## Minimum optical phonon frequency, effective hole mass and minimum direct gap results for crystals that contain aluminium

This record gives calculated minimum optical phonon frequency, effective hole mass and minimum direct gap for 11 crystals that contain aluminium. The calculations were run in Quantum ESPRESSO with PBEsol.

```
crystal,structure,min. optical phonon at Γ (cm⁻¹),hole mass (mₑ),minimum direct gap (eV)
YAlN2,I4_1/amd,-288.65,0.4,1.1
AlIn2AsP2,Cm,59.41,0.2,0.9
AlIn2AsP2,Imm2,66.03,0.2,1.0
Al2GaAs2P,I-4m2,79.45,0.2,1.3
Al2GaAs3,Imm2,80.96,0.2,1.3
Al2CS,P3m1,145.06,0.5,2.2
ZrAl2Ru,F-43m,160.29,0.4,0.3
AlGa2N3,Imm2,173.70,0.5,2.4
ScAlO3,R-3,201.97,1.1,4.6
ScAl5N6,C2/m,254.03,0.6,3.2
ScAl3N4,P-43m,266.93,2.0,3.6
```

A higher minimum optical phonon frequency mostly went together with a larger effective hole mass. Against the tendency, Al2GaAs2P shows a higher minimum optical phonon frequency than YAlN2 (79.45 cm⁻¹ vs. −288.65 cm⁻¹), while its effective hole mass is smaller (0.2 mₑ vs. 0.4 mₑ). The minimum optical phonon frequency was highest for ScAl3N4 (266.93 cm⁻¹) and lowest for YAlN2 (−288.65 cm⁻¹). The 3 crystals that contain scandium had a mean minimum optical phonon frequency of 240.98 cm⁻¹, the others one of 59.53 cm⁻¹.

Negative entries in the phonon frequency table represented imaginary frequencies, which showed that the structure was not stable in this form.